We calculated the transverse speed of sound, lattice parameter a and elastic constant C44 of 9 crystals of space group R-3 that contain oxygen with LDA, using the unnamed plane-wave code, and the results are collected in the following table.

| crystal | transverse speed of sound (km/s) | a (Å) | C44 (GPa) |
|---|---|---|---|
| YScO3 | 3.9 | 5.470 | 75.3 |
| MgSiO3 | 5.9 | 4.701 | 111.0 |
| TeSO6 | 5.1 | 4.597 | 226.8 |
| MgSnO3 | 3.8 | 5.227 | 77.8 |
| MgGeO3 | 4.6 | 4.912 | 93.4 |
| ScInO3 | 3.6 | 5.361 | 77.0 |
| ScGaO3 | 4.1 | 5.108 | 91.0 |
| MgTiO3 | 4.8 | 5.000 | 88.1 |
| ScAlO3 | 5.1 | 4.987 | 114.1 |

The lattice parameter a ranges from 4.597 Å for TeSO6 to 5.470 Å for YScO3. For most of the crystals, a higher elastic constant C44 goes together with a smaller lattice parameter a. One departure from the trend involves ScGaO3 and MgTiO3: ScGaO3 has the higher elastic constant C44 of the two (91.0 GPa versus 88.1 GPa) but the larger lattice parameter a (5.108 Å versus 5.000 Å). Replacing one element by the next member of its group raises the lattice parameter a each time: MgSiO3 4.701 Å, MgGeO3 4.912 Å, MgSnO3 5.227 Å. Averaged over the 4 crystals that contain scandium, the lattice parameter a is 5.231 Å, and over the others 4.887 Å.